## Calculated volume per atom and density of crystals of space group P6_3/mmc

For 14 crystals of space group P6_3/mmc, the following table gives the volume per atom and density. All values were calculated with r2SCAN, using VASP.

| crystal | volume per atom (Å³) | density (g/cm³) |
|---|---|---|
| MoSiN2 | 8.991 | 7.02 |
| WMo2N3 | 10.048 | 11.51 |
| Ti3Al3C5 | 10.646 | 4.04 |
| TaCr2 | 13.608 | 11.59 |
| Nb2GaC | 14.431 | 7.70 |
| TiZn2 | 14.817 | 6.67 |
| Pt2Ge | 15.709 | 16.31 |
| NaO | 15.762 | 2.05 |
| InPd2 | 16.732 | 10.84 |
| HfAl2 | 17.026 | 7.56 |
| MgAlAu2 | 17.815 | 10.37 |
| Nb4VSe8 | 20.760 | 6.49 |
| CuAu2Sn3 | 21.474 | 10.49 |
| NbPbS2 | 22.029 | 6.86 |

Knowing the volume per atom of a crystal in this table tells us little about its density. In any crystal, density equals mean atomic mass over volume per atom. If the mass is given in u and the volume in Å³, the factor 1.6605 converts the result to g/cm³. The density ranges from 2.05 g/cm³ for NaO to 16.31 g/cm³ for Pt2Ge.